For 9 crystals that contain calcium, the band gap on the k-point mesh and maximum atomic spin moment were calculated with PBE+U using VASP 6.6.1. The results are given in the table. Gaps under 0.1 eV are given as zero.

```
crystal     structure  gap on the k-point mesh (eV)  max. spin moment of an atom (μB)
Ca2CoSi2O7    P-42_1m                           3.3                               2.7
CaNbFeO5           Cc                           2.7                               4.2
CaMnInF7         C2/c                           2.5                               4.7
CaV2PbO6         Amm2                           1.6                               1.0
CaCoSn2O6        C2/c                           1.2                               2.7
Ca2CrCu2O5       Cmmm                           0.5                               3.5
CaV3FeO8       Cmc2_1                           0.3                               4.3
CaVCu2F8          I-4                           0.0                               1.9
Ca4EuNi5       P2_1/m                           0.0                               6.7
```

The maximum atomic spin moment ranges from 1.0 μB for CaV2PbO6 to 6.7 μB for Ca4EuNi5. The data give no indication of a systematic dependence of the band gap on the k-point mesh on the maximum atomic spin moment. The mean maximum atomic spin moment is 2.4 μB over the 3 entries that contain vanadium and 4.1 μB over all other entries. Synthesizability is not addressed by calculations of this type, and some of these crystals are hypothetical.